# Work function and density of states near the Fermi level of sheets that contain sulfur

The work function and density of states near the Fermi level given here for 6 sheets that contain sulfur came from optB88-vdW calculations run in SIESTA 5.4.2. Before these calculations, all structures were relaxed with PBE+D3(BJ).

| crystal | form | work function (eV) | DOS within 0.2 eV of the Fermi level (states/eV per atom) |
|---|---|---|---|
| ReSeS | 4 layers | 4.468 | 0.692 |
| TaNbS4 | 2 layers | 5.485 | 0.538 |
| Nb2CS2 | 3 layers | 5.749 | 0.309 |
| VWS4 | 2 layers | 5.993 | 0.517 |
| TiSnSe2S2 | 2 layers | 6.076 | 0.246 |
| TaS2 | 2 layers | 6.205 | 0.766 |

The highest density of states near the Fermi level in the table belonged to TaS2 (0.766 states/eV per atom), the lowest to TiSnSe2S2 (0.246 states/eV per atom). No clear connection between the work function and the density of states near the Fermi level appeared in these data.